# Maximum shift of a host atom, maximum gap near the Fermi level and outward shift of the neighbours across point defects in crystals that contain barium

We calculate the maximum shift of a host atom, maximum gap near the Fermi level and outward shift of the neighbours of 9 point defects in crystals that contain barium with PBE, using VASP, and collect the results in the table below.

```
crystal	crystal structure	defect	max. shift of a host atom (Å)	max. gap near the Fermi level (eV)	mean outward shift of neighbours (Å)
BaZrO3	cubic perovskite	Ba-on-Zr antisite, cell of 40 atoms	0.532	3.005	0.19
BaLaGaO4	I4mm	Ga vacancy, cell of 34 atoms	0.390	2.982	0.16
Ba3CaNb2O9	P-3m1	Ca-on-Ba antisite (site 2 of 2), cell of 30 atoms	0.120	2.755	-0.01
BaSrMgWO6	F-43m	Mg-on-W antisite, cell of 40 atoms	0.087	2.586	0.09
BaTiO3	R3m	Ba vacancy, +1.2% biaxial strain in the (0001) plane, cell of 34 atoms	0.093	2.550	0.05
Ba3Na2SrLi2H12	P-4m2	Li-on-Na antisite, cell of 40 atoms	0.172	1.836	-0.14
Ba2ScTaO6	Amm2	O vacancy (next to 1 Ta), cell of 29 atoms	0.140	1.346	0.07
BaSrH4	P4/mmm	H vacancy, cell of 23 atoms	0.331	1.031	-0.06
BaMg2Bi2	P-3m1	Ba vacancy, +1.5% biaxial strain in the (0001) plane, cell of 29 atoms	0.072	0.445	-0.06
```

The Ba-on-Zr antisite in BaZrO3 has the largest maximum gap near the Fermi level in the table (3.005 eV), and the Ba vacancy in BaMg2Bi2 has the smallest maximum gap near the Fermi level (0.445 eV). The data show a broad trend in which the outward shift of the neighbours is larger where the maximum gap near the Fermi level is larger.

Compared with the O vacancy in Ba2ScTaO6, the Ca-on-Ba antisite in Ba3CaNb2O9 has a larger maximum gap near the Fermi level (2.755 eV against 1.346 eV) but a smaller outward shift of the neighbours (-0.01 Å against 0.07 Å), contrary to the trend. Averaged over the 6 crystals that contain oxygen, the maximum gap near the Fermi level is 2.537 eV, compared with 1.104 eV for the rest.